Calculations with r2SCAN in GPAW provide the mean nearest-neighbour distance, surface energy and band gap of the 14 films with (11-20) faces compiled below.

```
crystal            crystal structure   film  mean nearest-neighbour distance (Å)  surface energy (J/m²)  band gap (eV)
BaS(11-20)                 NiAs type  8.7 Å                                3.063                   0.64          2.503
SrGe2(11-20)               CdI2 type  8.4 Å                                2.774                   0.67          0.000
BaAlSi(11-20)                  P-6m2  6.4 Å                                2.769                   0.84          0.000
HfSe(11-20)                  WC type  5.2 Å                                2.699                   1.42          0.000
GaIn2Sb2As(11-20)               P3m1  6.6 Å                                2.644                   0.52          0.470
CsLiS(11-20)                P6_3/mmc  8.5 Å                                2.636                   0.33          2.617
AlGa2Sb2As(11-20)               P3m1  6.4 Å                                2.549                   0.62          0.410
InP(11-20)                  wurtzite  6.2 Å                                2.525                   0.70          1.548
MgSe(11-20)                 wurtzite  8.4 Å                                2.515                   0.50          3.539
ZnCd2TeSe2(11-20)               P3m1  4.4 Å                                2.511                   0.29          2.385
TaNbC(11-20)                    P3m1  7.8 Å                                2.116                   3.41          0.000
MoB2(11-20)                   P6/mmm  7.5 Å                                1.939                   2.32          0.000
GeC(11-20)                      R-3m  6.5 Å                                1.713                   1.62          0.000
GeC5(11-20)                     P3m1  6.9 Å                                1.555                   1.22          0.000
```

The lowest surface energy in the table is that of ZnCd2TeSe2(11-20) (0.29 J/m²), and the highest surface energy is that of TaNbC(11-20) (3.41 J/m²). A larger band gap generally goes with a lower surface energy in this set. BaS(11-20) and GaIn2Sb2As(11-20) run counter to this trend. The band gap is 2.503 eV for BaS(11-20) and 0.470 eV for GaIn2Sb2As(11-20), whereas the surface energy is 0.64 J/m² and 0.52 J/m², so that the surface energy of BaS(11-20) is higher despite its larger band gap. Separating the 3 crystals that contain carbon from the others gives mean surface energy values of 2.08 J/m² and 0.80 J/m², respectively.